For 13 crystals that contain carbon I calculated the density of states near the Fermi level, volume per atom and density with PBEsol, using the unnamed plane-wave code, and collected the results below.

| crystal | DOS within 0.2 eV of the Fermi level (states/eV per atom) | volume per atom (Å³) | density (g/cm³) |
|---|---|---|---|
| MoC2 (P6_222) | 0.357 | 8.6 | 7.762 |
| ZrV2CN2 (P3m1) | 0.610 | 9.7 | 6.641 |
| HfTi2CN2 (P-3m1) | 0.332 | 10.3 | 8.457 |
| ScCoBC (P4mm) | 0.579 | 10.4 | 5.038 |
| Nb4MoC2N3 (P-6m2) | 0.344 | 10.7 | 8.309 |
| TaNbMoC3 (I4mm) | 0.386 | 10.7 | 10.481 |
| HfTaMoC3 (P3m1) | 0.394 | 11.0 | 12.324 |
| TaSi2C3 (P3m1) | 0.397 | 11.6 | 6.543 |
| HfVWC2 (R3m) | 0.318 | 11.8 | 12.307 |
| TaSiC2 (P6_3mc) | 0.339 | 12.2 | 7.948 |
| Ti4V2CN (P-3m1) | 1.137 | 12.7 | 5.232 |
| Ta2SiC (Pmc2_1) | 0.306 | 13.7 | 12.213 |
| Nb6AlSnC2 (Fm-3m) | 1.459 | 15.8 | 7.650 |

Density and density of states near the Fermi level tend to move in opposite directions here. The crystals with a higher density mostly show a lower density of states near the Fermi level. This does not hold for HfTaMoC3 and HfTi2CN2, though: the density of HfTaMoC3 is higher (12.324 g/cm³ compared with 8.457 g/cm³), yet its density of states near the Fermi level is higher than that of HfTi2CN2 (0.394 states/eV per atom compared with 0.332 states/eV per atom).

TaNbMoC3 and TaSiC2 are another exception: TaNbMoC3 has the higher density (10.481 g/cm³ against 7.948 g/cm³), yet its density of states near the Fermi level is higher (0.386 states/eV per atom against 0.339 states/eV per atom). MoC2 and Nb6AlSnC2 are close in density, 7.762 g/cm³ against 7.650 g/cm³. In density of states near the Fermi level they sit well apart, 0.357 states/eV per atom against 1.459 states/eV per atom. Averaged over the 3 crystals that contain hafnium, the density is 11.029 g/cm³. For the rest it is 7.782 g/cm³. HfTaMoC3 has the highest density in the table at 12.324 g/cm³, and ScCoBC the lowest at 5.038 g/cm³.